Calculated density of states near the Fermi level and change in volume per atom for point defects in crystals that contain silicon

We calculated the density of states near the Fermi level and change in volume per atom of 13 point defects in crystals that contain silicon with LDA, using VASP. The results are summarized in the table.

```
crystal     crystal structure                                           defect  DOS within 0.4 eV of the Fermi level (states/eV per atom)  change in volume (%)
NiSi2                fluorite                       Co-doped, cell of 24 atoms                                                       0.24                -1.112
ZrTiSi2                P2_1/m                                         12.5% Ta                                                       0.37                -1.071
BaSi2               CdI2 type                                           25% Sc                                                       0.34                -6.662
Co3NiSi8                 Pmmm                       Fe-doped, cell of 24 atoms                                                       0.31                 0.215
NbSi7C8                  P3m1                                         4.76% Ga                                                       0.13                 0.800
TiSi                     Cmmm                                         12.5% Zr                                                       0.58                 3.176
Fe11Si5                 Pm-3m                                           20% Sb                                                       0.93                 5.187
CoNiSi4                  R-3m                                         6.25% As                                                       0.21                 1.487
Pt5SiSb                P4/mmm                                            5% Ir                                                       0.37                -0.183
Si6GeC5                  Pmm2                                         16.7% Ga                                                       0.20                 2.323
TiPdPt2Si4                 Pm                                         12.5% Sb                                                       0.53                 4.184
WMoSi3Ge                 P4mm  8.33% Zn, +2% biaxial strain in the (001) plane                                                       0.27                 0.713
Fe3Si                   Fm-3m                       As-doped, cell of 32 atoms                                                       0.97                 0.785
```

In this table, the density of states near the Fermi level and the change in volume per atom show no clear relation to each other. Among these crystals, Fe11Si5 with 20% Sb has the largest change in volume per atom (5.187 %) and BaSi2 with 25% Sc the smallest (-6.662 %).